Crystals that contain nitrogen: transverse speed of sound, Young's modulus, mean nearest-neighbour distance and Poisson's ratio from calculation

Each of the 6 crystals that contain nitrogen in this table has its transverse speed of sound, Young's modulus, mean nearest-neighbour distance and Poisson's ratio from a PET-OMat-S calculation run in UPET.

| crystal | transverse speed of sound (km/s) | Young's modulus (GPa) | mean nearest-neighbour distance (Å) | Poisson's ratio |
|---|---|---|---|---|
| Sc4AlN5 (C2/m) | 5.86 | 347.61 | 2.19 | 0.2092 |
| YSc2Ga2InN6 (Cm) | 3.55 | 194.65 | 2.20 | 0.2857 |
| CrW3CN3 (Pm) | 3.41 | 412.60 | 2.13 | 0.2966 |
| Zr3Ge3N8 (R3) | 3.11 | 135.89 | 1.91 | 0.3046 |
| TiPbN2 (R-3m) | 3.02 | 204.67 | 2.27 | 0.2693 |
| TaN (wurtzite) | 0.91 | 30.39 | 1.99 | 0.4786 |

Where the Poisson's ratio is higher, the mean nearest-neighbour distance is usually smaller. The rule does not hold for every pair. YSc2Ga2InN6 has a higher Poisson's ratio than Sc4AlN5 (0.2857 against 0.2092), yet a larger mean nearest-neighbour distance (2.20 Å against 2.19 Å).